Crystals that contain sulfur, calculated mean nearest-neighbour distance, minimum direct gap and effective hole mass

We ran PBE+D3(BJ) calculations in the unnamed code for 18 crystals that contain sulfur and report their mean nearest-neighbour distance, minimum direct gap and effective hole mass in the following table.

```
crystal,mean nearest-neighbour distance (Å),minimum direct gap (eV),hole mass (mₑ)
Sb4S3O3 (C2),2.177,1.8,0.93
WMoS4 (C2/m),2.402,1.6,0.69
BiSbTe2S (R3m),2.963,0.5,0.16
Ga8Se7S (Cm),2.441,0.9,0.24
Ga8Te2Se3S3 (P3m1),2.454,0.5,0.26
WSeS (Cm),2.447,1.4,0.75
SnSeS (C2/m),2.636,1.0,0.75
GaS (P6_3mc),2.341,1.6,0.40
As2S3 (C2/m),2.382,1.0,0.41
MoS2 (R3m),2.400,1.8,0.69
HfPtSe2S2 (P2/m),2.491,0.7,0.51
HfPtS4 (P2/m),2.445,0.9,0.58
Mo4TeSe4S3 (Cm),2.488,1.1,0.98
W2MoSe2S4 (Cm),2.429,1.5,0.73
Al8Se5S3 (Pm),2.375,1.2,0.49
ZrHfSn2S8 (Pm),2.543,1.2,0.59
GaS (P6_3/mmc),2.341,1.6,0.41
In6TeSe2S3 (Cm),2.617,0.4,0.15
```

Although the mean nearest-neighbour distance of Ga8Te2Se3S3 (2.454 Å) is close to that of W2MoSe2S4 (2.429 Å), their minimum direct gap differs clearly, 0.5 eV for Ga8Te2Se3S3 and 1.5 eV for W2MoSe2S4. As a rule, the minimum direct gap tends to be smaller where the mean nearest-neighbour distance is larger.

Compare SnSeS and Ga8Te2Se3S3: SnSeS has a larger mean nearest-neighbour distance, 2.636 Å against 2.454 Å, and still its minimum direct gap of 1.0 eV is larger than the 0.5 eV of Ga8Te2Se3S3. The 4 crystals that contain tellurium have a mean minimum direct gap of 0.6 eV, the others one of 1.3 eV.